Crystals that contain bromine compared by effective electron mass, minimum direct gap and density

Below are 11 crystals that contain bromine. For each, effective electron mass, minimum direct gap and density were computed with PBE+D3(BJ) in GPAW.

```
crystal     structure  electron mass (mₑ)  minimum direct gap (eV)  density (g/cm³)
Ir2Br5Cl         Amm2                1.30                    1.163             6.22
NbSe2Br2          P-1                1.20                    0.901             5.38
ZrAsBr           P3m1                0.81                    1.599             5.39
LiAsBr4          C2/m                0.55                    2.180             4.23
BiSBr            Pnma                0.38                    1.963             6.63
Sb2IBrO2         P4mm                0.36                    1.645             6.25
MgZnBr4          P2/m                0.35                    3.416             4.40
CdHgBr2Cl2     P2_1/m                0.35                    2.175             5.43
InBrO            Pmmn                0.26                    2.218             5.39
LiAlBr4         P-4m2                0.22                    0.710             3.99
LiAuIBr          P3m1                0.20                    0.722             6.08
```

The density ranges from 3.99 g/cm³ for LiAlBr4 to 6.63 g/cm³ for BiSBr. In this table the effective electron mass neither rises nor falls with the density in any clear way. Ir2Br5Cl and Sb2IBrO2 have nearly the same density, 6.22 g/cm³ and 6.25 g/cm³. Their effective electron mass differs clearly, 1.30 mₑ against 0.36 mₑ. The mean density is 4.77 g/cm³ for the 3 crystals that contain lithium, and 5.64 g/cm³ for the rest.

Whether each of these crystals can be made is not shown by such calculations. Some are purely hypothetical.